For 9 films with (110) faces, I ran MACE-MPA-0 calculations in MACE and collected the surface energy and mean nearest-neighbour distance in the table below.

| crystal | crystal structure | film | surface energy (J/m²) | mean nearest-neighbour distance (Å) |
|---|---|---|---|---|
| MgGaNi2(110) | Heusler | 8.3 Å | 1.199 | 2.520 |
| MnFeB8(110) | P2/m | 5.0 Å | 1.862 | 1.745 |
| TiAlCoRh(110) | P4mm | 6.4 Å | 1.835 | 2.505 |
| Sn(110) | I4_1/amd | 10.3 Å | 0.463 | 3.039 |
| VIr(110) | P4/mmm | 11.5 Å | 2.882 | 2.647 |
| CrAlMo(110) | I4mm | 10.8 Å | 2.072 | 2.534 |
| MgRh(110) | CsCl type | 11.0 Å | 1.485 | 2.692 |
| Ti2CN(110) | P4/mmm | 6.4 Å | 2.033 | 2.099 |
| PtRh(110) | P4/mmm | 5.8 Å | 2.045 | 2.726 |

VIr(110) has the highest surface energy in the table at 2.882 J/m², and Sn(110) the lowest surface energy at 0.463 J/m². The mean nearest-neighbour distance does not follow the surface energy in any clear way across these crystals. Ti2CN(110) and PtRh(110) have nearly the same surface energy (2.033 J/m² and 2.045 J/m²), but clearly different mean nearest-neighbour distances: 2.099 Å and 2.726 Å.